We calculated the density, bulk modulus and shear modulus of 14 crystals of space group P3m1 with SevenNet-l3i5, using SevenNet 0.13.0. The values are collected below.

| crystal | density (g/cm³) | bulk modulus (GPa) | shear modulus (GPa) |
|---|---|---|---|
| TiAlCo8W2 | 10.50 | 210.7 | 59.4 |
| HfTiVN3 | 8.91 | 251.2 | 87.2 |
| HfTiC2 | 7.59 | 184.1 | 65.9 |
| AlCo2Ag2P | 7.38 | 88.0 | 26.9 |
| Hg2SeS | 7.34 | 45.1 | 12.3 |
| Zr4TaV3C4N4 | 7.32 | 245.3 | 87.2 |
| GeSnPb2 | 7.18 | 42.3 | 5.4 |
| Mn2Cd2Te3Se | 6.50 | 48.5 | 10.4 |
| InB3N4 | 5.28 | 230.5 | 121.5 |
| SiGe2Sn3 | 5.09 | 55.1 | 16.5 |
| Si7PbC8 | 4.57 | 197.8 | 106.5 |
| Si3Ge3Sn2 | 4.46 | 58.1 | 25.1 |
| NbSi7C8 | 3.66 | 202.5 | 101.8 |
| NaAlS2 | 1.95 | 32.1 | 11.3 |

Crystals with a higher bulk modulus mostly have a higher shear modulus as well. HfTiVN3 goes against this tendency. Its bulk modulus is higher than that of Si7PbC8 (251.2 GPa against 197.8 GPa), yet its shear modulus is lower (87.2 GPa against 106.5 GPa). HfTiVN3 has the highest bulk modulus, at 251.2 GPa. NaAlS2 has the lowest, at 32.1 GPa.